# Crystals of space group Pmm2 that contain arsenic: volume per atom and density from calculation

This table reports the volume per atom and density of 7 crystals of space group Pmm2 that contain arsenic, calculated with PBE using VASP 6.6.1. Unlike the other columns, the mean atomic mass comes from the formula alone, not from the calculations.

| crystal | mean atomic mass (u) | volume per atom (Å³) | density (g/cm³) |
|---|---|---|---|
| TaMo3As4 | 96 | 16.69 | 9.56 |
| Al3GaAsP3 | 40 | 21.50 | 3.07 |
| Ga4AsP3 | 56 | 21.55 | 4.30 |
| Ga2SbAs | 84 | 26.80 | 5.21 |
| AlGaInSbAs2 | 81 | 27.71 | 4.82 |
| In2SbAs | 107 | 32.97 | 5.37 |
| AlIn3Sb3As | 101 | 33.09 | 5.09 |

Across the table, the density ranges from 3.07 g/cm³ for Al3GaAsP3 to 9.56 g/cm³ for TaMo3As4. Moving to entries with a higher density, one usually finds that the mean atomic mass is higher as well. An exception is TaMo3As4: its density (9.56 g/cm³) is higher than that of In2SbAs (5.37 g/cm³), yet its mean atomic mass, 96 u, is lower than that of In2SbAs (107 u). Although its atoms are heavier, In2SbAs is the less dense of the two, because they take up more room, with a volume per atom of 32.97 Å³ against 16.69 Å³ for TaMo3As4. Density is the mean atomic mass divided by the volume per atom, and here the difference in volume outweighs the difference in mass. The 4 crystals that contain gallium have a mean density of 4.35 g/cm³, compared with 6.67 g/cm³ for the rest.